Calculated minimum direct gap and mean nearest-neighbour distance for films with (11-20) faces

Here you will find calculated values of the minimum direct gap and mean nearest-neighbour distance for 9 films with (11-20) faces. The calculations were done with PBEsol+D3(BJ) in SIESTA 5.4.2.

| crystal | crystal structure | film | minimum direct gap (eV) | mean nearest-neighbour distance (Å) |
|---|---|---|---|---|
| AlInP2(11-20) | R3m | 4.0 Å | 2.084 | 2.37 |
| Zn2AsBr(11-20) | R3m | 6.1 Å | 1.627 | 2.40 |
| CdS(11-20) | wurtzite | 8.3 Å | 2.084 | 2.47 |
| MgZnO2(11-20) | P3m1 | 8.2 Å | 2.241 | 1.93 |
| Zn3Cd2S5(11-20) | R3m | 5.9 Å | 2.539 | 2.33 |
| MgHgS2(11-20) | R3m | 8.1 Å | 1.902 | 2.44 |
| LaAgF4(11-20) | R-3m | 8.3 Å | 2.652 | 2.33 |
| Sr2IN(11-20) | R-3m | 5.9 Å | 0.534 | 2.66 |
| Cd2HgS3(11-20) | P3m1 | 4.1 Å | 2.019 | 2.45 |

Looking at the mean nearest-neighbour distance and the minimum direct gap side by side, one tends to fall as the other rises. Not every pair follows the trend. CdS(11-20), whose mean nearest-neighbour distance is larger than that of Zn2AsBr(11-20) (2.47 Å versus 2.40 Å), has a minimum direct gap of 2.084 eV, which is larger than the 1.627 eV found for Zn2AsBr(11-20). Of all crystals in the table, LaAgF4(11-20) has the largest minimum direct gap (2.652 eV) and Sr2IN(11-20) the smallest (0.534 eV).